Computed density of states near the Fermi level and formation energy for selected crystals of space group P-6m2

For this exercise, the density of states near the Fermi level and formation energy of 7 crystals of space group P-6m2 were calculated with PBEsol, using VASP, and collected in the table below. Only the mean atomic mass was independent of the calculations, being fixed by the formula of each crystal.

```
crystal    DOS within 0.2 eV of the Fermi level (states/eV per atom)  formation energy (eV/atom)  mean atomic mass (u)
Sc2CuSnN4                                                      0.432                       −0.60                  41.0
VReB4                                                          0.280                       −0.41                  46.7
Sc2V                                                           1.113                        0.26                  47.0
NbNi6Mo                                                        0.702                       −0.19                  67.6
TaAlCo6                                                        1.312                       −0.18                  70.2
Zr4AlIn                                                        1.003                       −0.33                  84.4
HfTi2                                                          1.043                        0.07                  91.4
```

The formation energy was highest for Sc2V and lowest for Sc2CuSnN4, with values of 0.26 eV/atom and −0.60 eV/atom. On the whole, the density of states near the Fermi level was higher where the formation energy was higher. For VReB4 compared with Sc2CuSnN4, the tendency was reversed. The formation energy was −0.41 eV/atom against −0.60 eV/atom, while the density of states near the Fermi level was 0.280 states/eV per atom against 0.432 states/eV per atom, so VReB4 had the higher formation energy and still the lower density of states near the Fermi level.